The table below holds 17 crystals of space group Cmmm that contain oxygen. Its columns give the minimum direct gaps. The values come from calculations with LDA in FLEUR MaX-R8.1. Before these calculations, all structures had been relaxed with PBEsol. The mean atomic mass is not a calculated result. It follows directly from the formula.

```
crystal  mean atomic mass (u)  minimum direct gap (eV)
TiSi3O8                    22                     1.65
TiSiO4                     23                     1.00
Mg5ZnO6                    24                     3.82
ZrSiO4                     31                     1.33
SiGe3O8                    31                     2.19
VInO4                      38                     0.56
TiSnO4                     38                     1.63
ZrSnO4                     46                     2.07
NbSbO4                     46                     0.42
ScTaO4                     48                     2.52
SnTeO4                     52                     1.75
YTaO4                      56                     2.67
Hf3TiO8                    59                     2.54
HfSnO4                     60                     2.24
NbBiO4                     61                     1.35
TaSbO4                     61                     0.82
TaBiO4                     76                     1.69
```

The largest minimum direct gap in the table is that of Mg5ZnO6. The smallest is that of NbSbO4. There is no clear tendency linking the mean atomic mass to the minimum direct gap here. Down one group, in the series TiSnO4 1.63 eV, ZrSnO4 2.07 eV, HfSnO4 2.24 eV, the minimum direct gap increases steadily.